Table of crystals of space group Cmcm that contain selenium: band gap, density and mean nearest-neighbour distance

Below, the band gap, density and mean nearest-neighbour distance of 10 crystals of space group Cmcm that contain selenium are shown. These values were obtained from PBE calculations in Quantum ESPRESSO.

```
crystal     band gap (eV)  density (g/cm³)  mean nearest-neighbour distance (Å)
SrCuBiSe3             1.1             6.41                                2.697
LiHf2CuSe5            0.5             6.39                                2.583
NaHf2CuSe5            0.6             6.33                                2.629
BaCdSeO               1.0             5.98                                2.505
BaNiSeO               0.0             5.94                                2.279
CuSe                  0.0             5.89                                2.378
BaCoSeO               0.0             5.81                                2.307
CsAuSe                1.7             5.74                                2.863
CuSeO4                0.0             4.50                                1.724
MnSeO4                0.4             3.98                                1.742
```

When the crystals are compared, a larger band gap is usually matched by a larger mean nearest-neighbour distance. One exception is MnSeO4 compared with CuSe: MnSeO4 has the larger band gap of the two (0.4 eV against 0.0 eV), yet its mean nearest-neighbour distance is smaller (1.742 Å against 2.378 Å). A mean band gap of 0.3 eV is obtained for the 5 crystals that contain oxygen. The remaining crystals give 0.8 eV.